Recorded below are the defect formation energy and outward shift of the neighbours of 16 carbon vacancies. Every value was calculated with PBE using GPAW.

```json
[
  {"crystal": "Si2Pb3C3", "crystal structure": "–", "defect": "C vacancy (site 1 of 3), sheet, cell of 31 atoms", "defect formation energy (eV)": -1.90, "mean outward shift of neighbours (Å)": -1.67},
  {"crystal": "WSiC2", "crystal structure": "P6_3mc", "defect": "C vacancy (next to 3 Si and 1 W), cell of 31 atoms", "defect formation energy (eV)": 1.35, "mean outward shift of neighbours (Å)": -0.16},
  {"crystal": "MoSi3C4", "crystal structure": "P3m1", "defect": "C vacancy (site 3 of 4), cell of 31 atoms", "defect formation energy (eV)": 0.90, "mean outward shift of neighbours (Å)": -0.15},
  {"crystal": "Si3Ge2C", "crystal structure": "Imm2", "defect": "C vacancy, cell of 29 atoms", "defect formation energy (eV)": 0.66, "mean outward shift of neighbours (Å)": -0.10},
  {"crystal": "GeSiC2", "crystal structure": "R3m", "defect": "C vacancy (next to 3 Ge and 1 Si), cell of 27 atoms", "defect formation energy (eV)": 3.20, "mean outward shift of neighbours (Å)": -0.06},
  {"crystal": "Ga4C3", "crystal structure": "R-3m", "defect": "C vacancy (6-fold site), cell of 27 atoms", "defect formation energy (eV)": 1.41, "mean outward shift of neighbours (Å)": -0.05},
  {"crystal": "Si3Ge2C5", "crystal structure": "P3m1", "defect": "C vacancy (site 2 of 5), cell of 39 atoms", "defect formation energy (eV)": 1.89, "mean outward shift of neighbours (Å)": -0.03},
  {"crystal": "Si4Ge3C", "crystal structure": "Amm2", "defect": "C vacancy, cell of 31 atoms", "defect formation energy (eV)": 0.39, "mean outward shift of neighbours (Å)": -0.03},
  {"crystal": "Si2GeC3", "crystal structure": "P3m1", "defect": "C vacancy (next to 3 Ge and 1 Si), cell of 23 atoms", "defect formation energy (eV)": 2.33, "mean outward shift of neighbours (Å)": -0.02},
  {"crystal": "Si2SnC3", "crystal structure": "P3m1", "defect": "C vacancy (site 4 of 6), cell of 35 atoms", "defect formation energy (eV)": 3.86, "mean outward shift of neighbours (Å)": 0.00},
  {"crystal": "WC", "crystal structure": "WC type", "defect": "C vacancy, −3% biaxial strain in the (0001) plane, cell of 35 atoms", "defect formation energy (eV)": 2.36, "mean outward shift of neighbours (Å)": 0.01},
  {"crystal": "ZrHf3C4", "crystal structure": "R-3m", "defect": "C vacancy (next to 3 Hf and 3 Zr), cell of 31 atoms", "defect formation energy (eV)": 1.39, "mean outward shift of neighbours (Å)": 0.07},
  {"crystal": "Si3GeC2", "crystal structure": "C2", "defect": "C vacancy (site 2 of 3), cell of 35 atoms", "defect formation energy (eV)": -1.46, "mean outward shift of neighbours (Å)": 0.08},
  {"crystal": "TiTaC2", "crystal structure": "P4/mmm", "defect": "C vacancy (next to 4 Ta and 2 Ti), cell of 31 atoms", "defect formation energy (eV)": 0.69, "mean outward shift of neighbours (Å)": 0.09},
  {"crystal": "TaNbC2", "crystal structure": "R-3m", "defect": "C vacancy, cell of 27 atoms", "defect formation energy (eV)": 0.30, "mean outward shift of neighbours (Å)": 0.10},
  {"crystal": "Ca2Si3C", "crystal structure": "R32", "defect": "C vacancy, cell of 23 atoms", "defect formation energy (eV)": -0.90, "mean outward shift of neighbours (Å)": 0.25}
]
```

The largest outward shift of the neighbours belongs to the C vacancy in Ca2Si3C (0.25 Å) and the smallest to the C vacancy in Si2Pb3C3 (−1.67 Å). Whether the defect formation energy is high or low tells little about the outward shift of the neighbours of these crystals.

The defects considered carry no charge. Their energies are stated for atoms exchanged with the pure elements.